Mean nearest-neighbour distance and density in crystals that contain silicon

For 16 crystals that contain silicon, the mean nearest-neighbour distance and density given below were calculated with MS2, using VASP. Unlike the other columns, the mean atomic mass is obtained directly from the formula and not from the calculations.

```
crystal       structure  mean atomic mass (u)  mean nearest-neighbour distance (Å)  density (g/cm³)
TaMoSi            P-62m                 101.7                                 2.55           11.177
NbWSiGe            Pmm2                  94.4                                 2.56            9.950
Nb2W2Si3Ge         Pmm2                  88.8                                 2.56            9.594
HfWSi4             F222                  79.1                                 2.53            9.041
Ni2SiGe            Pmm2                  54.5                                 2.33            7.540
CoSi              P2_13                  43.5                                 2.30            6.888
Zr2HfSiO8          C2/m                  43.1                                 1.91            6.307
SiGe2Pb           P-4m2                  95.1                                 2.51            6.114
V3Si              Pm-3n                  45.2                                 2.41            5.859
CoNi3Si8           C2/m                  38.3                                 2.30            4.982
ZrTiSi4            F222                  41.9                                 2.59            4.559
SiSn               Ama2                  73.4                                 2.49            4.528
SiSn        zinc blende                  73.4                                 2.60            4.513
YScSi2O7             C2                  27.5                                 1.73            3.735
SiO2             P3_121                  20.0                                 1.61            2.599
SiO2           P6_3/mmc                  20.0                                 1.60            1.971
```

Where the mean nearest-neighbour distance is larger, the mean atomic mass is mostly higher too. ZrTiSi4 and SiSn (Ama2) are one exception. ZrTiSi4 has the larger mean nearest-neighbour distance of the two, 2.59 Å compared with 2.49 Å, while its mean atomic mass, 41.9 u, is lower than that of SiSn (Ama2), 73.4 u.

Although their mean nearest-neighbour distance is almost equal, 2.56 Å for Nb2W2Si3Ge and 2.59 Å for ZrTiSi4, the two differ clearly in mean atomic mass: 88.8 u against 41.9 u. The mean nearest-neighbour distance ranges from 1.60 Å for SiO2 (P6_3/mmc) to 2.60 Å for SiSn (zinc blende). Calculations of this kind do not establish whether all of these crystals can be synthesized, and some of them exist only hypothetically.